This table collects the change in volume per atom and distance to the site's neighbours of 9 point defects in crystals that contain cadmium. Each value was calculated in GPAW 26.7.0 with PBEsol.

```
crystal	crystal structure	defect	change in volume (%)	mean distance to neighbours (Å)
CdSe	wurtzite	25% Be	-10.136	2.389
ZnCdAsI	R3m	Cu-doped, cell of 28 atoms	-1.379	2.305
Cd2AsCl	R3m	25% S, +2.4% biaxial strain in the (0001) plane	-0.449	2.612
Cr2CdS4	spinel	25% Pt	0.427	2.419
ZnCd2HgS4	P3m1	6.25% As	0.484	2.541
CdPbTe2	R-3m	Br-doped, cell of 28 atoms	0.622	3.212
MgCdS2	P3m1	In-doped, cell of 36 atoms	1.094	2.562
HgCdTe2	R3m	25% In	2.106	2.866
CdHgTeS	R3m	I-doped, cell of 28 atoms	3.749	3.112
```

Of all entries, I-doped CdHgTeS shows the largest change in volume per atom and CdSe with 25% Be the smallest, with values of 3.749 % and -10.136 %. For most pairs of crystals, the one with the larger change in volume per atom also has the larger distance to the site's neighbours. The trend does not hold for ZnCd2HgS4 with 6.25% As and Cd2AsCl with 25% S. Although the change in volume per atom of ZnCd2HgS4 with 6.25% As is larger, at 0.484 % compared with -0.449 %, its distance to the site's neighbours is smaller: 2.541 Å against 2.612 Å. The 3 crystals that contain tellurium have a mean change in volume per atom of 2.159 %, while the others average -1.660 %.